The volume per atom and density of 11 crystals that contain zinc were calculated with r2SCAN+rVV10 in VASP 6.6.1 and are listed below. The mean atomic mass is not a calculated result. It follows from the formula.

```
crystal          structure  mean atomic mass (u)  volume per atom (Å³)  density (g/cm³)
KZnF3     cubic perovskite                 32.29                 13.08            4.100
ZnS               wurtzite                 48.72                 19.38            4.174
ZnS            zinc blende                 48.72                 19.36            4.179
ZnSnI6               Fm-3m                118.19                 46.74            4.199
ZnBF5               P4/mmm                 24.45                  8.91            4.556
CaZnI4              P4/mmm                102.18                 35.81            4.738
Zn2AsP3              P-6m2                 49.77                 16.88            4.896
ZnSe           zinc blende                 72.18                 22.51            5.324
ZnCd2Te3              Cmmm                112.17                 31.31            5.949
ZnCd2Te3             P-3m1                112.17                 26.24            7.098
ZnHg2Te3             P-3m1                141.56                 26.18            8.979
```

Range of the density: from 4.100 g/cm³ for KZnF3 to 8.979 g/cm³ for ZnHg2Te3. In most cases, the crystal with the higher density also has the higher mean atomic mass. ZnSe and ZnSnI6 go against this. ZnSe has the higher density (5.324 g/cm³ against 4.199 g/cm³), yet its mean atomic mass is lower: 72.18 u against 118.19 u. Volume per atom: 46.74 Å³ for ZnSnI6, 22.51 Å³ for ZnSe. Since density equals mean atomic mass over volume per atom, the larger volume of ZnSnI6 makes it less dense than ZnSe despite its heavier atoms. Average density of the 3 crystals that contain tellurium: 7.342 g/cm³. Of the others: 4.521 g/cm³.